Calculated gap between filled and empty levels and maximum atomic spin moment for point defects in crystals that contain oxygen

Values of gap between filled and empty levels and maximum atomic spin moment were calculated for 14 point defects in crystals that contain oxygen using HSE06 in VASP 6.6.1 and are tabulated here. Before the present calculations, each structure was relaxed with PBE.

| crystal | crystal structure | defect | gap between filled and empty levels (eV) | max. spin moment of an atom (μB) |
|---|---|---|---|---|
| LiNbMnO4 | P4_322 | N-doped, cell of 28 atoms | 1.30 | 4.54 |
| Ta3VO10 | Pm | 5% Cl | 2.30 | 0.99 |
| HfTiPb2O6 | Pmm2 | 8.33% Cl | 1.46 | 0.85 |
| CaV2O6 | C2/m | 25% Mo | 0.85 | 0.66 |
| SnO2 | P4_2/mnm | Sn vacancy, cell of 23 atoms | 0.00 | 0.57 |
| TiO2 | Pnnm | 12.5% H, −1.5% biaxial strain in the (100) plane | 0.78 | 0.46 |
| Cs2O | R-3m | Cs vacancy, cell of 35 atoms | 0.28 | 0.45 |
| Na2TaNbO6 | C2 | 25% Hg | 1.19 | 0.45 |
| MgO | R-3m | P-doped, −2.4% biaxial strain in the (111) plane, cell of 32 atoms | 0.00 | 0.34 |
| SrCaW2O8 | I-4 | Ta-doped, cell of 24 atoms | 0.29 | 0.34 |
| SiO2 | I-42d | Cu interstitial, +1% biaxial strain in the (001) plane, cell of 25 atoms | 0.79 | 0.32 |
| SiGeO4 | I-4 | Al-doped, +2.25% biaxial strain in the (001) plane, cell of 24 atoms | 0.00 | 0.21 |
| SrSb2O6 | P-31m | Sb interstitial, cell of 28 atoms | 0.03 | 0.08 |
| Rb2Sn2O3 | R-3m | Ba-doped, cell of 28 atoms | 0.00 | 0.04 |

As a rule, the maximum atomic spin moment rises as the gap between filled and empty levels rises, although individual crystals deviate. One exception is the Cu interstitial in SiO2 compared with the Sn vacancy in SnO2. Its gap between filled and empty levels of 0.79 eV exceeds the 0.00 eV of the Sn vacancy in SnO2, while its maximum atomic spin moment of 0.32 μB is smaller than the 0.57 μB of the Sn vacancy in SnO2. At 4.54 μB, the maximum atomic spin moment of N-doped LiNbMnO4 is the largest in the set. The maximum atomic spin moment of Ba-doped Rb2Sn2O3, 0.04 μB, is the smallest.